### Crystals that contain oxygen, computed effective electron mass and minimum direct gap

The table below lists the effective electron mass and minimum direct gap of 11 crystals that contain oxygen, calculated with revPBE in ABINIT 10.8.3. Prior to these calculations, all structures had been relaxed using PBEsol.

\begin{tabular}{lrr}
\hline
crystal & electron mass (mₑ) & minimum direct gap (eV) \\
\hline
NaO3F (P2\_13) & 4.8 & 2.8 \\
Hf3TiO8 (P-43m) & 2.2 & 3.5 \\
ZrHf3O8 (P-42m) & 0.9 & 4.6 \\
TiSiO4 (Cmmm) & 0.9 & 1.2 \\
HfO2 (fluorite) & 0.8 & 4.0 \\
ZrO2 (fluorite) & 0.8 & 3.9 \\
Hf3SnO8 (P-43m) & 0.8 & 4.1 \\
TiO2 (fluorite) & 0.7 & 1.9 \\
HfTi3O8 (C222) & 0.7 & 2.4 \\
SiO2 (P3\_121) & 0.5 & 6.3 \\
TaAgO3 (cubic perovskite) & 0.3 & 2.3 \\
\hline
\end{tabular}

Comparing the effective electron mass with the minimum direct gap across the table reveals no clear pattern. The largest effective electron mass in the table belongs to NaO3F, at 4.8 mₑ. The smallest belongs to TaAgO3, at 0.3 mₑ.